Computed values for crystals of space group P3m1: formation energy and density

Calculations with rVV10 in Quantum ESPRESSO 7.5 give the formation energy and density of the 10 crystals of space group P3m1 listed in the table below.

| crystal | formation energy (eV/atom) | density (g/cm³) |
|---|---|---|
| Al4TeSeS2 | -0.73 | 3.1 |
| Ga4TeSeS2 | -0.55 | 4.5 |
| SiSn3 | 0.14 | 4.9 |
| InGe2BiS5 | -0.48 | 5.0 |
| In4TeSeS2 | -0.48 | 5.0 |
| AlSiPbH | 0.22 | 5.6 |
| NbGaN2 | -0.49 | 6.1 |
| Hf2SeS3 | -1.61 | 6.3 |
| TaWMoS6 | -1.00 | 6.4 |
| Mo2Te3S | -0.30 | 6.9 |

If one sorts the table by formation energy, the density shows no clear pattern along the list.